The table lists the density and volume per atom of 12 crystals of space group Fd-3m, calculated with r2SCAN+SOC in the unnamed code. Unlike the other columns, the mean atomic mass follows directly from the formula.

| crystal | mean atomic mass (u) | density (g/cm³) | volume per atom (Å³) |
|---|---|---|---|
| NaIn | 68.91 | 4.657 | 24.567 |
| Nb | 92.91 | 8.229 | 18.747 |
| Ta | 180.95 | 16.213 | 18.532 |
| Sc2C | 33.97 | 3.192 | 17.675 |
| Zr2C | 64.82 | 6.166 | 17.456 |
| TaW | 182.39 | 18.067 | 16.764 |
| TiW | 115.85 | 11.992 | 16.043 |
| WMo | 139.90 | 14.718 | 15.783 |
| VW | 117.39 | 13.378 | 14.571 |
| Ta2C | 124.64 | 14.943 | 13.851 |
| Ti2C | 35.91 | 4.468 | 13.347 |
| Nb2Hg2O7 | 63.54 | 8.068 | 13.079 |

NaIn shows the largest volume per atom, 24.567 Å³, while Nb2Hg2O7 shows the smallest volume per atom, 13.079 Å³. The mean atomic mass varies without clear dependence on the volume per atom in this table. Nb and Ta have nearly the same volume per atom (18.747 Å³ and 18.532 Å³), but their mean atomic mass differs clearly: 92.91 u against 180.95 u.